Using the unnamed code at the PBEsol level, the substitution energy and maximum atomic spin moment were worked out for 10 point defects in crystals that contain magnesium, as the table shows.

<table>
<tr><th>crystal</th><th>crystal structure</th><th>defect</th><th>substitution energy (eV)</th><th>max. spin moment of an atom (μB)</th></tr>
<tr><td>MgSe</td><td>zinc blende</td><td>W-doped, cell of 54 atoms</td><td>6.383</td><td>2.239</td></tr>
<tr><td>MgO</td><td>rock salt</td><td>N-doped, cell of 32 atoms</td><td>6.061</td><td>0.525</td></tr>
<tr><td>MgV2O6</td><td>C2/m</td><td>P-doped, cell of 54 atoms</td><td>5.279</td><td>0.542</td></tr>
<tr><td>Mg2ZnO3</td><td>P2/m</td><td>Au-doped, cell of 48 atoms</td><td>4.902</td><td>0.406</td></tr>
<tr><td>MgO2</td><td>Pa-3</td><td>B-doped, cell of 48 atoms</td><td>3.477</td><td>0.121</td></tr>
<tr><td>MgCrF6</td><td>R-3</td><td>Fe-doped, cell of 32 atoms</td><td>2.889</td><td>3.461</td></tr>
<tr><td>MgZn3Te4</td><td>Pmm2</td><td>Sb-doped, cell of 32 atoms</td><td>2.612</td><td>0.247</td></tr>
<tr><td>Mg3WN4</td><td>Pmn2_1</td><td>Ta-doped, cell of 32 atoms</td><td>0.911</td><td>0.138</td></tr>
<tr><td>MgMn4O6</td><td>P-1</td><td>Fe-doped, cell of 33 atoms</td><td>0.841</td><td>3.608</td></tr>
<tr><td>MgRhF6</td><td>R-3</td><td>Sb-doped, cell of 32 atoms</td><td>-4.372</td><td>0.399</td></tr>
</table>

There was no obvious pattern connecting the substitution energy to the maximum atomic spin moment in this set. No crystal in the table exceeded the substitution energy of W-doped MgSe, which came to 6.383 eV, and none fell below the -4.372 eV of Sb-doped MgRhF6. The defects were neutral, and their energies referred to atoms exchanged with the pure elements.